Computed ionisation energy, minimum direct gap and electron affinity, films that contain aluminium

This table holds the ionisation energy, minimum direct gap and electron affinity of 9 films that contain aluminium, calculated with LDA in SIESTA. The geometries come from an earlier relaxation with PBEsol.

```
crystal            crystal structure   film  ionisation energy (eV)  minimum direct gap (eV)  electron affinity (eV)
Al3In2AsP4(11-20)                R3m  6.0 Å                    5.47                     0.51                     5.0
AlGa2N3(11-20)                  P3m1  4.7 Å                    5.64                     1.46                     4.3
Al2AsP(11-20)                    R3m  7.9 Å                    5.57                     1.51                     4.4
InAlN2(100)                   Pna2_1  8.6 Å                    5.57                     1.27                     4.5
CaAlAs(11-20)                   P3m1  4.0 Å                    3.67                     0.80                     3.0
AlGaHgO4(11-20)                  R3m  4.7 Å                    6.91                     1.79                     5.2
Al2GaP3(100)                   I-4m2  3.9 Å                    5.94                     2.23                     3.8
GaAlAs2(11-20)                   R3m  4.0 Å                    5.55                     1.88                     3.8
YAlO3(100)                      Pnma  5.3 Å                    6.04                     3.36                     2.7
```

On the whole, the ionisation energy is higher where the minimum direct gap is larger. An exception is GaAlAs2(11-20): its minimum direct gap is larger than that of AlGa2N3(11-20) (1.88 eV against 1.46 eV), yet its ionisation energy is lower (5.55 eV against 5.64 eV). AlGaHgO4(11-20) has the highest ionisation energy in the table, 6.91 eV, and CaAlAs(11-20) has the lowest ionisation energy, 3.67 eV.